# Calculated density, volume per atom and minimum direct gap for a set of crystals that contain lithium

GPAW 26.7.0 calculations with PW91 give the density, volume per atom and minimum direct gap of the 9 crystals that contain lithium listed here. Mean atomic masses derive from the chemical formulas, not from the calculations.

```
crystal        structure  density (g/cm³)  volume per atom (Å³)  mean atomic mass (u)  minimum direct gap (eV)
NaLiCu2Se2          P4mm              4.8                 18.26                 52.49                      0.3
Li2ZrWO6              R3              5.8                 11.04                 38.49                      3.3
CsLi3S2            P-3m1              1.8                 33.93                 36.31                      2.9
LiCuCl2             R-3m              3.4                 17.08                 35.35                      2.0
LiNiIO6             P312              4.6                 11.64                 32.06                      1.2
LiZnN       half-Heusler              4.8                  9.97                 28.78                      0.5
LiGaO2              R-3m              4.9                  9.29                 27.17                      3.8
LiNiBrO6            P312              4.1                 10.80                 26.84                      1.1
LiBC            P6_3/mmc              2.1                  7.72                  9.92                      1.4
```

Extremes of minimum direct gap: LiGaO2 at 3.8 eV and NaLiCu2Se2 at 0.3 eV. Volume per atom and minimum direct gap show no clear relation in this table.

Calculations of this kind cannot confirm that every crystal here can be made. Some exist only on paper.